Table of change in volume per atom and distance to the site's neighbours for point defects in crystals that contain tungsten

This table gives change in volume per atom and distance to the site's neighbours for 14 point defects in crystals that contain tungsten, all values calculated with MACE-MPA-0 in MACE.

```json
[
  {"crystal": "W4Si7Ge", "crystal structure": "Amm2", "defect": "Ni-doped, cell of 36 atoms", "change in volume (%)": -0.32, "mean distance to neighbours (Å)": 2.6085},
  {"crystal": "ZnCdW2O8", "crystal structure": "P2", "defect": "6.25% N", "change in volume (%)": 0.00, "mean distance to neighbours (Å)": 2.1516},
  {"crystal": "Nb2W3Mo2", "crystal structure": "Fmm2", "defect": "12.5% Ta", "change in volume (%)": 0.50, "mean distance to neighbours (Å)": 2.7717},
  {"crystal": "WMo3N4", "crystal structure": "P-3m1", "defect": "16.7% Bi", "change in volume (%)": 10.74, "mean distance to neighbours (Å)": 2.7522},
  {"crystal": "AlW3C2", "crystal structure": "P6_3/mmc", "defect": "16.7% In", "change in volume (%)": 1.20, "mean distance to neighbours (Å)": 2.9419},
  {"crystal": "WO3", "crystal structure": "P4/nmm", "defect": "12.5% Ta", "change in volume (%)": 0.65, "mean distance to neighbours (Å)": 1.9561},
  {"crystal": "NbW4", "crystal structure": "R-3m", "defect": "14.3% Ta", "change in volume (%)": 0.00, "mean distance to neighbours (Å)": 2.7827},
  {"crystal": "TiWCN", "crystal structure": "P3m1", "defect": "25% Zr", "change in volume (%)": 3.43, "mean distance to neighbours (Å)": 2.2723},
  {"crystal": "TiWN", "crystal structure": "P3m1", "defect": "Mo-doped, cell of 27 atoms", "change in volume (%)": -0.08, "mean distance to neighbours (Å)": 2.1471},
  {"crystal": "W3Mo2", "crystal structure": "Fmmm", "defect": "4.76% Nb", "change in volume (%)": 0.39, "mean distance to neighbours (Å)": 2.7607},
  {"crystal": "WGe2SnO8", "crystal structure": "Cmm2", "defect": "B-doped, cell of 24 atoms", "change in volume (%)": 1.21, "mean distance to neighbours (Å)": 2.0622},
  {"crystal": "ReW6", "crystal structure": "C2/m", "defect": "16.7% V", "change in volume (%)": -1.99, "mean distance to neighbours (Å)": 2.7032},
  {"crystal": "AlGaW2B2", "crystal structure": "Amm2", "defect": "Ge-doped, cell of 30 atoms", "change in volume (%)": 0.58, "mean distance to neighbours (Å)": 2.3151},
  {"crystal": "WSiGe", "crystal structure": "Amm2", "defect": "12.5% Sn", "change in volume (%)": 1.55, "mean distance to neighbours (Å)": 2.7545}
]
```

The change in volume per atom of these crystals shows no clear dependence on their distance to the site's neighbours. The largest change in volume per atom, 10.74 %, belongs to WMo3N4 with 16.7% Bi, the smallest, -1.99 %, to ReW6 with 16.7% V. The distance to the site's neighbours of Nb2W3Mo2 with 12.5% Ta (2.7717 Å) is close to that of WMo3N4 with 16.7% Bi (2.7522 Å), while the change in volume per atom is 0.50 % and 10.74 % respectively. The mean change in volume per atom is 4.70 % for the 3 crystals that contain nitrogen and 0.34 % for the remainder.